**The maximum atomic spin moment and formation energy of crystals of space group I422**

For 8 crystals of space group I422 I calculated the maximum atomic spin moment and formation energy with PBE+U, running the calculations in VASP. The results are in the table that follows.

```
crystal      max. spin moment of an atom (μB)  formation energy (eV/atom)
Gd8Hf2CuSb5                              7.14                       -0.70
Gd10CoSnSb4                              7.24                       -0.72
Gd10NiSb5                                7.23                       -0.78
NaGdCu2F8                                6.85                       -2.91
SrMn2F8                                  3.84                       -3.14
BaMn2F8                                  3.84                       -3.15
KLuMn2F8                                 4.67                       -3.46
LiYMn2F8                                 4.70                       -3.46
```

Of the crystals in the table, 3 contain antimony. Their mean formation energy is -0.73 eV/atom, while the others average -3.22 eV/atom. As a tendency, the formation energy and the maximum atomic spin moment rise together in this table. Compare SrMn2F8 with LiYMn2F8. Although SrMn2F8 has the higher formation energy, -3.14 eV/atom against -3.46 eV/atom, its maximum atomic spin moment of 3.84 μB is smaller than that of LiYMn2F8, 4.70 μB.